### Effective hole mass and effective electron mass across a set of crystals of three elements

For 8 crystals of three elements, the table gives effective hole mass and effective electron mass as calculated with GLLB-SC in GPAW. The crystal structures were relaxed beforehand with another method, r2SCAN. Unlike the other columns, the mean atomic mass comes from the formula, not from the calculations.

| crystal | structure | hole mass (mₑ) | electron mass (mₑ) | mean atomic mass (u) |
|---|---|---|---|---|
| B2SbP | R3m | 0.26 | 0.317 | 43.59 |
| CdZnS2 | P3m1 | 0.53 | 0.185 | 60.48 |
| Sn2SeS3 | C2 | 0.73 | 0.386 | 68.76 |
| Sn4Se3S5 | R3m | 0.76 | 0.392 | 72.67 |
| TiSnSe4 | I-4 | 0.72 | 0.596 | 80.41 |
| CsCu2Br3 | Cmcm | 1.57 | 0.403 | 83.29 |
| CdHgS2 | R3m | 0.21 | 0.080 | 94.28 |
| Zn2CdTe3 | C222_1 | 0.20 | 0.091 | 104.33 |

- In most cases, the effective hole mass is larger where the effective electron mass is larger.
- Against the trend, the effective hole mass of TiSnSe4 (0.72 mₑ) is smaller than that of Sn4Se3S5 (0.76 mₑ), even though the effective electron mass of TiSnSe4 is larger, 0.596 mₑ against 0.392 mₑ.
- With 1.57 mₑ, CsCu2Br3 has the largest effective hole mass in the table, while Zn2CdTe3 has the smallest, 0.20 mₑ.
- For the 3 crystals that contain cadmium, the mean effective hole mass comes to 0.31 mₑ. The other crystals give a mean of 0.81 mₑ.